# Calculated density and mean nearest-neighbour distance of crystals of three elements

Below you will find 17 crystals of three elements, together with their density and mean nearest-neighbour distance. These numbers were calculated using the unnamed plane-wave code and r2SCAN. The mean atomic mass is fixed by the formula alone, so it does not depend on the calculations.

```
crystal             mean atomic mass (u)  density (g/cm³)  mean nearest-neighbour distance (Å)
VW2Ge6 (C2/m)                         95           10.607                                2.649
MgAlAu2 (P6_3/mmc)                   111           10.350                                2.697
YTaC2 (R-3m)                          73            9.275                                2.311
V6SnPb (Pm-3)                         79            8.580                                2.523
Mg4Hg3O7 (R-3m)                       58            8.453                                2.226
Ni2PtSi3 (P-4m2)                      66            8.065                                2.335
CoNi2B3 (Amm2)                        35            7.410                                1.928
Cd4SO3 (Pm-3m)                        66            7.394                                2.459
Zr3WO8 (P1)                           49            7.087                                2.053
Pb5Br8Cl2 (P4/n)                     116            6.311                                3.062
ScGa3O6 (R32)                         35            5.724                                1.955
Si2SnC3 (Cmc2_1)                      35            4.889                                1.934
Mg3ZnO4 (Pmmm)                        25            4.465                                2.102
Zn4SeS3 (Pmm2)                        55            4.461                                2.347
Si3As3N (P6_3/m)                      46            3.776                                2.010
MgCN2 (P6_3/mmc)                      16            2.460                                1.467
Li4SO (P4/mmm)                        13            1.822                                2.179
```

The mean nearest-neighbour distance ranges from 1.467 Å for MgCN2 up to 3.062 Å for Pb5Br8Cl2. There is a tendency here: the higher the mean atomic mass, the larger the mean nearest-neighbour distance. It does not hold for every pair. Compare CoNi2B3 with Li4SO. Although CoNi2B3 has the higher mean atomic mass of the two (35 u and 13 u), its mean nearest-neighbour distance of 1.928 Å is smaller than the 2.179 Å of Li4SO.